## Surface energy, work function and mean nearest-neighbour distance, films with (100) faces

The surface energy, work function and mean nearest-neighbour distance of 15 films with (100) faces were calculated with LDA, using VASP 6.6.1, and are given in the table.

\begin{tabular}{lrrrrr}
\hline
crystal & crystal structure & film & surface energy (J/m²) & work function (eV) & mean nearest-neighbour distance (Å) \\
\hline
Sn(100) & I4\_1/amd & 8.7 Å & 0.6 & 4.5 & 2.9770 \\
Ca2Au2Pb(100) & P4/mbm & 7.8 Å & 1.0 & 3.5 & 2.9015 \\
Al5In2(100) & C2/m & 4.5 Å & 1.0 & 4.4 & 2.7954 \\
TiTaAl4(100) & P2/m & 6.0 Å & 2.0 & 4.4 & 2.6955 \\
NaAlSi(100) & P4/nmm & 10.2 Å & 0.8 & 3.8 & 2.6741 \\
TiAl3(100) & I4/mmm & 3.8 Å & 2.0 & 4.4 & 2.6600 \\
TiNb2Al9(100) & C2/m & 6.8 Å & 1.9 & 4.5 & 2.6361 \\
TaAl2Ni(100) & I-4m2 & 9.4 Å & 2.1 & 4.5 & 2.5332 \\
Pd2GeSn(100) & Pmn2\_1 & 3.6 Å & 1.2 & 4.7 & 2.4668 \\
Ga3SbAsP(100) & Imm2 & 6.0 Å & 0.8 & 4.9 & 2.4162 \\
CaMoS2Cl(100) & I-4m2 & 5.7 Å & 0.7 & 4.6 & 2.3971 \\
FeCoNi(100) & C2/m & 11.9 Å & 2.5 & 5.4 & 2.3839 \\
ZrHf3N4(100) & Imm2 & 7.8 Å & 3.1 & 4.1 & 2.1354 \\
LaRhO3(100) & Pnma & 11.4 Å & 1.6 & 4.4 & 2.0652 \\
Cu2IN(100) & I-4m2 & 7.1 Å & 0.5 & 5.4 & 1.9852 \\
\hline
\end{tabular}

Sorting by work function gives no clear trend in surface energy.